**Calculated formation energy, density, band gap and volume per atom of crystals that contain oxygen**

Using r2SCAN+D4 in the unnamed plane-wave code, formation energy, density, band gap and volume per atom were calculated for 9 crystals that contain oxygen, and the table gives the results.

```
crystal,structure,formation energy (eV/atom),density (g/cm³),band gap (eV),volume per atom (Å³)
LiAlO2,R-3m,-3.012,3.46,7.6,7.9
LuGaO3,R-3,-2.941,8.50,4.5,11.4
Zn2GaNO2,Cmc2_1,-1.338,5.89,1.6,11.6
GaInCu2O4,P-6m2,-1.390,6.42,0.8,12.2
In2O3,C2/m,-1.807,7.58,1.2,12.2
LiBiO3,R-3,-1.340,7.15,1.8,12.3
BiSbP2O8,Pm,-2.092,5.39,4.4,13.4
Zn2AlAgS2O2,Fmm2,-1.357,4.79,0.6,15.7
InAu3O2,Cmme,-0.121,10.91,0.0,18.7
```

At the top of the range, InAu3O2 reaches a volume per atom of 18.7 Å³. At the bottom stands LiAlO2 with 7.9 Å³. As a rule, a larger band gap goes with a smaller volume per atom in this table. BiSbP2O8 runs against this: its band gap is larger than that of GaInCu2O4 (4.4 eV against 0.8 eV), yet its volume per atom, 13.4 Å³, is larger than the 12.2 Å³ of GaInCu2O4.

Whether every crystal here can actually be made is not shown by these calculations. Some are known only on paper.